### Band gap and effective electron mass of crystals of space group P3m1

This table covers band gap and effective electron mass for 6 crystals of space group P3m1. The numbers come from calculations. They were run in VASP with mBJ. Before these calculations, the structures were relaxed. The method for that step was LDA. The atomic mass values are not results of the calculations. They follow from the composition in the formula.

| crystal | band gap (eV) | mean atomic mass (u) | electron mass (mₑ) |
|---|---|---|---|
| Hg3SeS2 | 0.34 | 124.14 | 0.055 |
| Zn3Te2Se | 1.98 | 88.39 | 0.213 |
| ScAlInN3 | 2.65 | 38.13 | 0.692 |
| Mg3Te2Se | 3.13 | 67.85 | 0.279 |
| ScInO3 | 4.07 | 41.55 | 0.523 |
| LuScO3 | 5.10 | 53.58 | 1.206 |

Among these crystals, LuScO3 has the largest effective electron mass. Hg3SeS2 has the smallest one. The band gap and the effective electron mass tend to rise together. A larger band gap usually comes with a larger effective electron mass. Some crystals may not follow. Not every pair fits. Mg3Te2Se has the larger band gap, 3.13 eV compared with 2.65 eV for ScAlInN3. Its effective electron mass, 0.279 mₑ, is smaller than the 0.692 mₑ of ScAlInN3.